# Ionisation energy and electron affinity in a set of films with (11-20) faces that contain nitrogen

For 9 films with (11-20) faces that contain nitrogen, the table lists the ionisation energy and electron affinity as computed with PBE+D3(BJ). I ran all calculations in GPAW. The geometries come from an earlier relaxation with PBEsol, not from the method used for the properties.

| crystal | crystal structure | film | ionisation energy (eV) | electron affinity (eV) |
|---|---|---|---|---|
| ZnPbPN(11-20) | P3m1 | 3.8 Å | 5.327 | 4.718 |
| GaInAsN(11-20) | P3m1 | 5.6 Å | 5.054 | 4.546 |
| GaInN2(11-20) | P3m1 | 6.7 Å | 5.490 | 4.532 |
| GaIn2AsN2(11-20) | P3m1 | 5.4 Å | 4.665 | 4.451 |
| Al2PN(11-20) | R3m | 5.2 Å | 5.193 | 4.365 |
| GaAlN2(11-20) | R-3m | 8.8 Å | 4.651 | 4.189 |
| Ga2PN(11-20) | P3m1 | 7.0 Å | 5.279 | 4.117 |
| Ga2AsN(11-20) | R3m | 3.6 Å | 4.561 | 3.920 |
| AlGa2P2N(11-20) | P3m1 | 3.6 Å | 5.788 | 3.539 |

Sorting the crystals by ionisation energy reveals no clear pattern in the electron affinity. Of all entries, AlGa2P2N(11-20) has the highest ionisation energy (5.788 eV) and Ga2AsN(11-20) the lowest (4.561 eV).